## Calculated band gaps of crystals of space group C2/m

The band gaps in this table belong to 12 crystals of space group C2/m and result from calculations with HSE06@PBE in GPAW. A separate rev-vdW-DF2 relaxation fixed the crystal structures before this step. Unlike the other columns, the mean atomic mass comes from the chemical formula, not from a calculation.

\begin{tabular}{lrr}
\hline
crystal & band gap (eV) & mean atomic mass (u) \\
\hline
AlB3N4 & 4.2 & 14.4 \\
MgGeO2 & 3.4 & 32.2 \\
KGaBr2Cl2 & 2.8 & 56.6 \\
CdSnCl4 & 3.8 & 62.2 \\
GaInBr2Cl2 & 2.7 & 69.2 \\
Sn3SeS2 & 0.5 & 83.2 \\
CdPbO2 & 2.1 & 87.9 \\
PtSnSe3S & 0.8 & 97.1 \\
CdSnI2Br2 & 2.4 & 107.5 \\
W2TeSe3 & 1.3 & 122.0 \\
W2Te3Se & 1.2 & 138.2 \\
GeSnBi4Te8 & 0.7 & 146.3 \\
\hline
\end{tabular}

The band gap ranges from 0.5 eV for Sn3SeS2 up to 4.2 eV for AlB3N4. The mean atomic mass and the band gap mostly move in opposite directions: where the mean atomic mass is higher, the band gap is usually smaller. Compare W2TeSe3 and Sn3SeS2: the mean atomic mass is 122.0 u for W2TeSe3 and 83.2 u for Sn3SeS2, while the band gap is 1.3 eV and 0.5 eV. So W2TeSe3 has the higher mean atomic mass but a larger band gap.